Status of the maximum atomic spin moment and density calculations for crystals that contain copper

So far I have finished 11 crystals that contain copper. The table shows their maximum atomic spin moment and density, all calculated with WC in SIESTA 5.4.2.

```json
[
  {"crystal": "CoCu2SnS4", "structure": "Fmm2", "max. spin moment of an atom (μB)": 1.95, "density (g/cm³)": 4.725},
  {"crystal": "Cu2F3", "structure": "R-3c", "max. spin moment of an atom (μB)": 0.40, "density (g/cm³)": 5.273},
  {"crystal": "NiCu", "structure": "P4/nmm", "max. spin moment of an atom (μB)": 0.39, "density (g/cm³)": 9.385},
  {"crystal": "CoCu3", "structure": "Imm2", "max. spin moment of an atom (μB)": 1.38, "density (g/cm³)": 9.320},
  {"crystal": "CoCu2Sn", "structure": "Heusler", "max. spin moment of an atom (μB)": 0.95, "density (g/cm³)": 9.478},
  {"crystal": "NiCu", "structure": "C2", "max. spin moment of an atom (μB)": 0.24, "density (g/cm³)": 9.398},
  {"crystal": "Mg2ZnCuO4", "structure": "R3m", "max. spin moment of an atom (μB)": 0.57, "density (g/cm³)": 5.255},
  {"crystal": "CdCuO2", "structure": "R3m", "max. spin moment of an atom (μB)": 0.00, "density (g/cm³)": 6.399},
  {"crystal": "CoCu", "structure": "CsCl type", "max. spin moment of an atom (μB)": 1.44, "density (g/cm³)": 9.272},
  {"crystal": "CoCu5Ag2", "structure": "P3m1", "max. spin moment of an atom (μB)": 1.67, "density (g/cm³)": 9.599},
  {"crystal": "CoCuW6", "structure": "Pm-3", "max. spin moment of an atom (μB)": 0.83, "density (g/cm³)": 17.291}
]
```

The maximum atomic spin moment ranges from 0.00 μB for CdCuO2 to 1.95 μB for CoCu2SnS4. As far as these results go, there is no clear link between density and maximum atomic spin moment. Averaged over the 6 crystals that contain cobalt, the maximum atomic spin moment is 1.37 μB. For the rest it is 0.32 μB.